## Table of maximum atomic orbital moment, maximum gap near the Fermi level and maximum atomic spin moment for point defects in crystals that contain silicon

For 6 point defects in crystals that contain silicon I computed maximum atomic orbital moment, maximum gap near the Fermi level and maximum atomic spin moment at the PBEsol+SOC level in VASP 6.6.1. The table gives the values. Before these calculations, I had relaxed the crystal structures with r2SCAN.

| crystal | crystal structure | defect | max. orbital moment of an atom (μB) | max. gap near the Fermi level (eV) | max. spin moment of an atom (μB) |
|---|---|---|---|---|---|
| HfSiO4 | I4_1/amd | 25% Na | 0.00 | 4.523 | 0.415 |
| Y2Si2O7 | C2/m | Hf-doped, cell of 33 atoms | 0.14 | 4.311 | 0.465 |
| ZnSiO3 | R-3 | Au-doped, cell of 40 atoms | 0.21 | 1.758 | 0.482 |
| Si2SnN4 | Cc | Sn vacancy, cell of 27 atoms | 0.00 | 1.286 | 0.550 |
| SiO2 | rutile | 25% Na | 0.00 | 3.993 | 0.582 |
| Si | Cmcm | Mo-doped, cell of 36 atoms | 0.01 | 0.204 | 1.453 |

I find the largest maximum gap near the Fermi level for HfSiO4 with 25% Na (4.523 eV) and the smallest for Mo-doped Si (0.204 eV). In most cases a larger maximum atomic spin moment goes along with a smaller maximum gap near the Fermi level. An exception is SiO2 with 25% Na: its maximum atomic spin moment (0.582 μB) is larger than that of Au-doped ZnSiO3 (0.482 μB), yet its maximum gap near the Fermi level (3.993 eV) is larger than that of Au-doped ZnSiO3 (1.758 eV).